For 11 crystals that contain vanadium, the maximum atomic spin moments were calculated with optB88-vdW in SIESTA 5.4.2, and the table gathers the results. The structures themselves come from an earlier relaxation with PBE+D3(BJ). No calculation is behind the mean atomic mass. The formula of each crystal determines it.

| crystal | structure | max. spin moment of an atom (μB) | mean atomic mass (u) |
|---|---|---|---|
| VCl2 | C2/m | 2.506 | 41 |
| V2Mo2SeS7 | Pm | 0.565 | 50 |
| VPBr | P3m1 | 0.946 | 54 |
| V2TeS3 | P3m1 | 0.661 | 54 |
| VBrCl | Cm | 2.726 | 55 |
| V2W2SeS7 | Pm | 0.570 | 64 |
| VAsSe4 | P-6m2 | 1.094 | 74 |
| VW3SeS7 | P3m1 | 0.776 | 75 |
| LaVSe4 | P-6m2 | 2.219 | 84 |
| VPtTe4 | P2/m | 1.844 | 126 |
| HfTaVTe6 | P3m1 | 1.550 | 131 |

In this table, mean atomic mass and maximum atomic spin moment show no clear relation. A mean maximum atomic spin moment of 0.643 μB for the 4 crystals that contain sulfur stands against 1.841 μB for all the others.